# On the formation energy and maximum zone-centre phonon frequency without LO shift of crystals that contain boron

Calculations with PET-MAD-S 1.6 in UPET gave the formation energy and maximum zone-centre phonon frequency without LO shift of 7 crystals that contain boron, which are collected in the table below. The mean atomic mass was determined from the chemical formula and not from the calculations.

| crystal | formation energy (eV/atom) | mean atomic mass (u) | max. phonon at Γ, no LO shift (cm⁻¹) |
|---|---|---|---|
| BAs (zinc blende) | -0.098 | 43 | 676.0 |
| Sc4BN5 (C2/m) | -1.379 | 26 | 686.4 |
| AlRe2B2 (Cmmm) | -0.315 | 84 | 776.5 |
| Al4B2As5N (P3m1) | 0.038 | 43 | 784.4 |
| GaB4As2N3 (R3m) | -0.121 | 30 | 1127.6 |
| YGa2B3N6 (P3m1) | -0.499 | 29 | 1181.2 |
| AlB6Sb3N4 (Cm) | -0.340 | 37 | 1216.9 |

The formation energy ranged from -1.379 eV/atom for Sc4BN5 to 0.038 eV/atom for Al4B2As5N. The table showed a tendency for the mean atomic mass to be higher in crystals where the formation energy was higher. This tendency did not hold for BAs and AlRe2B2. Although BAs had the higher formation energy (-0.098 eV/atom against -0.315 eV/atom), its mean atomic mass of 43 u was lower than the 84 u of AlRe2B2. Splitting the table gave a mean formation energy of -0.060 eV/atom for the 3 crystals that contain arsenic and of -0.633 eV/atom for the others.